# Crystals of three elements: volume per atom and band gap

The table gives calculated volume per atom and band gap for 16 crystals of three elements. The calculations were done in VASP at the r2SCAN+rVV10 level. The mean atomic mass in the table is not a calculated result, since it follows directly from the formula.

| crystal | structure | mean atomic mass (u) | volume per atom (Å³) | band gap (eV) |
|---|---|---|---|---|
| B4AsN3 | Amm2 | 20.02 | 11.0 | 0.277 |
| PdN2O6 | P2_1/c | 25.60 | 11.6 | 1.800 |
| CaZnO2 | R3m | 34.36 | 14.5 | 1.923 |
| Sc3InN4 | Cmmm | 38.21 | 11.7 | 1.149 |
| NaMgAs | P4/nmm | 40.74 | 22.6 | 1.707 |
| ScInN2 | R3m | 46.95 | 15.0 | 1.586 |
| HgAs2O6 | P-31m | 49.60 | 11.4 | 1.435 |
| KNa3Br4 | Pm-3m | 53.46 | 28.2 | 4.788 |
| ZnSn3O4 | Amm2 | 60.69 | 17.1 | 0.873 |
| ScSbSe3 | R3m | 80.73 | 25.5 | 1.091 |
| Ga2SbAs | P3m1 | 84.03 | 25.5 | 0.000 |
| TaRuP2 | Pmm2 | 85.99 | 14.5 | 0.000 |
| GeSnSe2 | Pm | 87.32 | 25.5 | 0.877 |
| In3As2P | I-4m2 | 87.55 | 27.3 | 0.406 |
| In2SbAs | P-4m2 | 106.58 | 31.4 | 0.000 |
| Pb2TeSe | P2_1/m | 155.24 | 31.6 | 0.813 |

Pb2TeSe comes out with the largest volume per atom in the table, 31.6 Å³, while B4AsN3 has the smallest, 11.0 Å³. In general, the mean atomic mass and the volume per atom go up together, although not in every case. One case that goes against this is TaRuP2 compared with KNa3Br4. With a mean atomic mass of 85.99 u against 53.46 u, TaRuP2 has the higher mean atomic mass, but its volume per atom of 14.5 Å³ is smaller than the 28.2 Å³ of KNa3Br4. On average, the volume per atom is 12.3 Å³ for the 4 crystals that contain nitrogen and 22.9 Å³ for the rest.